The table lists the minimum direct gap, electron affinity and ionisation energy of 10 films with (10-10) faces, calculated with HSE06@PBE in GPAW 26.7.0. The crystal structures come from an earlier relaxation with PBEsol.

```
crystal,crystal structure,film,minimum direct gap (eV),electron affinity (eV),ionisation energy (eV)
Ga3As2P(10-10),P6_3mc,10.2 Å,1.697,3.59,5.28
GaP(10-10),wurtzite,13.3 Å,2.213,3.61,5.63
MgZnO2(10-10),R-3m,3.5 Å,3.093,3.70,6.77
ZrSiC2(10-10),P6_3mc,8.6 Å,1.002,2.67,3.44
SiC(10-10),wurtzite,"16.0 Å, H-capped",3.921,2.03,5.53
GaAs(10-10),–,"10 Å, As at the surface",1.650,3.65,5.28
Al6SbAs3P2(10-10),P31m,18.1 Å,2.197,3.57,5.67
Ga5InN6(10-10),P31m,4.9 Å,2.336,4.28,6.62
ZnS(10-10),P6_3mc,7.6 Å,2.121,3.73,5.86
AlAs(10-10),wurtzite,13.9 Å,2.335,3.59,5.74
```

Ga5InN6(10-10) tops the table in electron affinity with 4.28 eV. SiC(10-10) sits at the bottom with 2.03 eV. The electron affinity and the ionisation energy mostly increase together across the table. Compare GaAs(10-10) and Al6SbAs3P2(10-10). The electron affinity of GaAs(10-10) is larger, 3.65 eV against 3.57 eV, yet its ionisation energy of 5.28 eV is lower than the 5.67 eV of Al6SbAs3P2(10-10). Averaged over the 4 crystals that contain gallium, the electron affinity is 3.78 eV. The other crystals average 3.21 eV. MgZnO2(10-10) and GaAs(10-10) share almost the same electron affinity (3.70 eV, 3.65 eV) and still differ clearly in ionisation energy (6.77 eV, 5.28 eV).